This table gives calculated values of the maximum zone-centre phonon frequency without LO shift and c-axis phonon-limited resistivity at 300 K for 16 crystals that contain carbon, with every calculation done in the unnamed code at the r2SCAN level.

```
crystal   structure  max. phonon at Γ, no LO shift (cm⁻¹)  c-axis phonon-limited resistivity at 300 K (μΩ cm)
Ta2C      CdI2 type                                 654.2                                               12.04
ZrHfCN       P4/mmm                                 542.0                                               12.37
HfTi2C3       P-3m1                                 700.4                                               12.69
WMoSiC         P3m1                                 605.5                                               15.00
ZrTiC2         R-3m                                 695.7                                               15.13
HfTi2C2N      P-3m1                                 674.4                                               17.24
HfTiC2       P4/mmm                                 651.4                                               17.49
WMoC            R3m                                 654.0                                               18.21
TiTaCN         P3m1                                 739.8                                               18.27
TaNbC2        P-4m2                                 720.6                                               18.28
Hf2TiC3      I4/mmm                                 708.2                                               19.47
ZrTa2C3       P-3m1                                 658.2                                               19.99
VWC2          P-3m1                                 691.3                                               29.62
TiNbC2        P-3m1                                 661.6                                               53.66
Nb2AlC     P6_3/mmc                                 634.1                                               60.02
Y2C            R-3m                                 401.2                                              161.04
```

The c-axis phonon-limited resistivity at 300 K does not follow the maximum zone-centre phonon frequency without LO shift in any obvious pattern across this set of crystals. The c-axis phonon-limited resistivity at 300 K ranges from 12.04 μΩ cm for Ta2C, which has the lowest c-axis phonon-limited resistivity at 300 K, up to 161.04 μΩ cm for Y2C, which has the highest c-axis phonon-limited resistivity at 300 K.